# Calculated band gap, ionisation energy and electron affinity of sheets that contain cadmium

This table summarises the band gap, ionisation energy and electron affinity of 12 sheets that contain cadmium. Each value comes from a PBE+D3(BJ) calculation run in GPAW.

```json
[
  {"crystal": "MgCdI4", "form": "2 layers", "band gap (eV)": 2.30, "ionisation energy (eV)": 6.244, "electron affinity (eV)": 3.9},
  {"crystal": "Sc2CdSe4", "form": "parallel, Se over Sc", "band gap (eV)": 1.32, "ionisation energy (eV)": 5.438, "electron affinity (eV)": 4.1},
  {"crystal": "CdF2", "form": "parallel, F over a deeper F", "band gap (eV)": 3.48, "ionisation energy (eV)": 8.762, "electron affinity (eV)": 5.3},
  {"crystal": "CaCdH4O4", "form": "3 layers", "band gap (eV)": 2.74, "ionisation energy (eV)": 4.567, "electron affinity (eV)": 1.8},
  {"crystal": "CdCl2", "form": "parallel, Cl over Cd", "band gap (eV)": 3.77, "ionisation energy (eV)": 7.960, "electron affinity (eV)": 4.2},
  {"crystal": "Cd2AsI", "form": "single layer", "band gap (eV)": 0.29, "ionisation energy (eV)": 4.207, "electron affinity (eV)": 3.9},
  {"crystal": "CdGeI6", "form": "single layer", "band gap (eV)": 0.34, "ionisation energy (eV)": 6.054, "electron affinity (eV)": 5.7},
  {"crystal": "CdHgBr4", "form": "2 layers", "band gap (eV)": 2.14, "ionisation energy (eV)": 6.965, "electron affinity (eV)": 4.8},
  {"crystal": "CdBr2", "form": "3 layers", "band gap (eV)": 2.97, "ionisation energy (eV)": 7.182, "electron affinity (eV)": 4.2},
  {"crystal": "CdHgCl4", "form": "single layer", "band gap (eV)": 2.83, "ionisation energy (eV)": 7.688, "electron affinity (eV)": 4.9},
  {"crystal": "CdBiClO2", "form": "single layer", "band gap (eV)": 3.16, "ionisation energy (eV)": 6.908, "electron affinity (eV)": 3.7},
  {"crystal": "CdI2", "form": "parallel, I over I", "band gap (eV)": 2.37, "ionisation energy (eV)": 6.253, "electron affinity (eV)": 3.9}
]
```

As a rule, though not in every case, the ionisation energy is higher where the band gap is larger. The tendency does not hold for CaCdH4O4 and CdHgBr4. The band gap is 2.74 eV for CaCdH4O4 and 2.14 eV for CdHgBr4, while the ionisation energy is 4.567 eV and 6.965 eV respectively, so the ionisation energy of CaCdH4O4 is lower. The mean band gap is 1.32 eV among the 4 crystals that contain iodine and 2.80 eV among the rest.